For 15 crystals of three elements, the transverse speed of sound, longitudinal speed of sound, Poisson's ratio and volume per atom were calculated with SevenNet-0 using SevenNet. The values are given below.

```
crystal,transverse speed of sound (km/s),longitudinal speed of sound (km/s),Poisson's ratio,volume per atom (Å³)
Ga4P3F3 (Cm),2.1,4.19,0.3335,17.87
Co3Ni5Ru2 (P-6m2),2.4,5.54,0.3897,11.62
HfWC (P3m1),2.3,4.92,0.3621,14.35
Cd2TeSe (R3m),1.3,3.00,0.3786,33.13
BaPdS2 (Imma),1.8,3.83,0.3556,23.20
Cd2HgTe3 (Imm2),1.3,2.79,0.3662,36.62
Sc3In2N5 (C2/m),3.9,7.15,0.2836,12.09
InFeCo2 (Heusler),2.2,5.31,0.3980,13.28
Al4InN5 (R3m),4.6,8.52,0.2976,11.68
Ca3GeAs (Pm-3m),2.4,4.42,0.2911,33.63
Ga4Sb3P (P-43m),1.8,3.60,0.3413,27.42
Zn2SnF6 (P-62m),2.1,4.53,0.3643,14.57
Ru2SiGe (P2_1),2.0,3.99,0.3352,14.07
CaMg3Te8 (R-3),1.1,2.98,0.4147,31.43
LuGaO3 (R-3),2.8,5.63,0.3406,11.81
```

In terms of volume per atom, Cd2HgTe3 comes out on top with 36.62 Å³, and Co3Ni5Ru2 at the bottom with 11.62 Å³. Longitudinal speed of sound and volume per atom run roughly against each other: the crystals with a higher longitudinal speed of sound mostly have a smaller volume per atom. An exception is found for Ca3GeAs and BaPdS2: Ca3GeAs has the higher longitudinal speed of sound of the two (4.42 km/s against 3.83 km/s), yet its volume per atom is larger (33.63 Å³ against 23.20 Å³). This is also observed for Sc3In2N5 and Co3Ni5Ru2. Here, Sc3In2N5 is found to have the higher longitudinal speed of sound of the two (7.15 km/s, against 5.54 km/s for Co3Ni5Ru2), but a volume per atom of 12.09 Å³, which is larger than the 11.62 Å³ of Co3Ni5Ru2. A mean volume per atom of 33.73 Å³ is obtained for the 3 crystals that contain tellurium, compared with 17.13 Å³ for the others.